Effective electron mass and refractive index at 193 nm, crystals of space group P-3m1

Entries: 8 crystals of space group P-3m1. For each, effective electron mass and refractive index at 193 nm as calculated with r2SCAN (VASP).

| crystal | electron mass (mₑ) | refractive index at 193 nm |
|---|---|---|
| LaLuAl2O6 | 0.402 | 2.4 |
| BaHfAs2O8 | 0.490 | 2.4 |
| ZnCdC2N4 | 0.680 | 1.9 |
| Mg4ZnHgO6 | 0.531 | 2.0 |
| BaHfP2O8 | 0.732 | 2.2 |
| BaHfSb2O8 | 0.442 | 2.0 |
| BaHfN2O8 | 0.735 | 2.4 |
| LaScAl2O6 | 2.230 | 2.2 |

The largest effective electron mass belongs to LaScAl2O6 (2.230 mₑ) and the smallest to LaLuAl2O6 (0.402 mₑ). Effective electron mass and refractive index at 193 nm show no consistent trend here. Effective electron mass along the group: BaHfN2O8 0.735 mₑ, BaHfP2O8 0.732 mₑ, BaHfAs2O8 0.490 mₑ, BaHfSb2O8 0.442 mₑ. Falling at every step.